Crystals of four elements, Poisson's ratio and elastic constant C33

The table holds 16 crystals of four elements with their Poisson's ratio and elastic constant C33, all calculated with PET-OMat-S using UPET.

| crystal | Poisson's ratio | C33 (GPa) |
|---|---|---|
| Ba2Cu3As2O2 (I4/mmm) | 0.2508 | 74 |
| NiCuTeSe (R3m) | 0.3478 | 110 |
| Ca3Ag3As2P (P-6) | 0.2449 | 112 |
| Be2HgTe2S (P3m1) | 0.3498 | 123 |
| Al4HgAs4Se (R3m) | 0.2673 | 130 |
| Al5SbAs3P (R3m) | 0.2579 | 134 |
| ScFe2BiO6 (R3) | 0.2997 | 178 |
| Co2NiCu4Ir (P4/mmm) | 0.3874 | 183 |
| TiTaAlW (P4mm) | 0.2910 | 234 |
| MnFeNi9Pd (P4mm) | 0.2930 | 252 |
| Al5RhWMo (P4/mmm) | 0.3145 | 283 |
| CrAlMoC (P6_3mc) | 0.2502 | 297 |
| TiTaRhRu (P4mm) | 0.3518 | 323 |
| MnFeCo6Si8 (R3) | 0.2702 | 364 |
| AlBPN (P3m1) | 0.2283 | 383 |
| Ta2Nb2VN5 (P-6m2) | 0.2320 | 767 |

I find no clear relation between the Poisson's ratio and the elastic constant C33 in this table. Taking only the 3 crystals that contain tantalum, I get a mean elastic constant C33 of 441 GPa. The others give 202 GPa. The Poisson's ratio hardly separates AlBPN from Ta2Nb2VN5 (0.2283 against 0.2320), while the elastic constant C33 does: 383 GPa against 767 GPa. Ta2Nb2VN5 has the highest elastic constant C33 in the table (767 GPa), and Ba2Cu3As2O2 has the lowest elastic constant C33 (74 GPa).